## Crystals of four elements: minimum direct gap and effective hole mass

This screening covers 11 crystals of four elements. For each crystal, the minimum direct gap and effective hole mass were computed at the PBEsol level using VASP 6.6.1. All calculations start from structures that LDA had already relaxed.

```
crystal             minimum direct gap (eV)  hole mass (mₑ)
AlGaInAs3 (P3m1)                        0.3            0.08
AlGaAg2Te4 (I-4)                        0.8            0.17
Al2InBAs4 (Pm)                          0.5            0.17
Zn3Cd2Se2S3 (R3m)                       0.8            0.37
YSc2Al2N5 (Imm2)                        0.8            0.39
YSc2Ga2N5 (Imm2)                        0.9            0.43
InPb2SbO6 (P4/mmm)                      1.7            0.64
NbInPb2O6 (P4/mmm)                      1.6            0.65
Cs2In2Br3F3 (R3m)                       2.8            1.24
Mg2GeSnO6 (R3)                          3.6            1.86
ScInCdO4 (R3m)                          1.3            1.97
```

Of all crystals listed, Mg2GeSnO6 has the largest minimum direct gap (3.6 eV). AlGaInAs3 has the smallest minimum direct gap (0.3 eV). Crystals with a larger minimum direct gap tend to have a larger effective hole mass. The trend is not strict. The trend does not hold for InPb2SbO6 and ScInCdO4. InPb2SbO6 has a larger minimum direct gap than ScInCdO4 (1.7 eV and 1.3 eV). Its effective hole mass of 0.64 mₑ is still smaller than the 1.97 mₑ of ScInCdO4. Splitting the table helps here. The 4 crystals that contain aluminium average 0.6 eV in minimum direct gap, and the rest average 1.8 eV.